## Crystals that contain zirconium: maximum zone-centre phonon frequency without LO shift and Grüneisen parameter

The table lists maximum zone-centre phonon frequency without LO shift and Grüneisen parameter for 12 crystals that contain zirconium. All values were calculated with PET-OMAD-S in UPET 0.3.1.

```
crystal       structure  max. phonon at Γ, no LO shift (cm⁻¹)  Grüneisen parameter at 300 K
Zr2HfN3          I4/mmm                                 520.0                         1.834
Ba2ZrTiO6         Fm-3m                                 764.3                         1.933
ZrPdGe     half-Heusler                                 213.4                         1.469
ZrSiO4         I4_1/amd                                 985.5                         0.681
ZrFe2Si2         I4/mmm                                 463.7                         1.665
ZrPdSn     half-Heusler                                 193.4                         1.785
ZrHfN2            P-6m2                                 635.6                         2.032
ZrHg3        Cu3Au type                                 139.6                         2.452
Zr2TaC2N          P-3m1                                 661.5                         1.590
ZrSiSe           P4/nmm                                 318.3                         1.460
ZrZn          CsCl type                                 178.6                         1.495
ZrS2              Fd-3m                                 327.5                         0.582
```

Across these crystals, Grüneisen parameter does not follow maximum zone-centre phonon frequency without LO shift in any clear way. 2.452 for ZrHg3 is the largest Grüneisen parameter listed. The smallest is 0.582, for ZrS2.